Calculated formation energy and mean nearest-neighbour distance of crystals that contain barium

This table collects formation energy and mean nearest-neighbour distance for 8 crystals that contain barium, each calculated with PBE+D3(BJ) in CP2K.

| crystal | structure | formation energy (eV/atom) | mean nearest-neighbour distance (Å) |
|---|---|---|---|
| Ba3Sr2Bi3 | P-4m2 | -0.67 | 3.565 |
| Ba3Pb2 | P4_32_12 | -0.61 | 3.444 |
| BaSn3 | P6_3/mmc | -0.50 | 3.267 |
| BaCl2 | P-62m | -2.79 | 3.167 |
| BaCl2 | Pnma | -2.80 | 3.136 |
| Ba2ZnBi2 | Ibam | -0.76 | 3.097 |
| BaBiSe2Br | I4mm | -1.10 | 3.058 |
| Ba3B | P6_3/mcm | 0.41 | 2.967 |

Formation energy ranges from -2.80 eV/atom for BaCl2 (Pnma) up to 0.41 eV/atom for Ba3B. Sorting the table by mean nearest-neighbour distance leaves the formation energy without any clear pattern.